### The defect formation energy and density of states near the Fermi level of point defects in crystals that contain nitrogen

The table below lists the calculated defect formation energy and density of states near the Fermi level of 8 point defects in crystals that contain nitrogen, obtained with r2SCAN+rVV10 in the unnamed plane-wave code.

| crystal | crystal structure | defect | defect formation energy (eV) | DOS within 0.4 eV of the Fermi level (states/eV per atom) |
|---|---|---|---|---|
| ZrHfN2 | P4/mmm | N vacancy (next to 4 Hf and 2 Zr), +1% biaxial strain in the (001) plane, cell of 31 atoms | 3.55 | 0.3 |
| MoN | P6_3mc | He interstitial, cell of 33 atoms | 4.35 | 0.3 |
| TiNbCN | P-6m2 | N vacancy (next to 1 Nb and 4 Ti), cell of 35 atoms | 3.64 | 0.5 |
| Ta5NbN6 | Pm | N vacancy (site 6 of 6), cell of 23 atoms | 3.82 | 0.2 |
| Hf3ZnN | Cmcm | Hf vacancy (14-fold site), cell of 29 atoms | 3.80 | 0.6 |
| Sc8N5 | R-3m | Sc vacancy (site 1 of 4), cell of 51 atoms | 3.74 | 0.5 |
| WMo7N8 | Pmm2 | Mo vacancy (site 5 of 5), cell of 31 atoms | 0.06 | 0.4 |
| Mg6Zn2BN | P4/mmm | Zn vacancy, cell of 39 atoms | 0.21 | 0.3 |

For these crystals, the density of states near the Fermi level and the defect formation energy appear to vary independently of each other.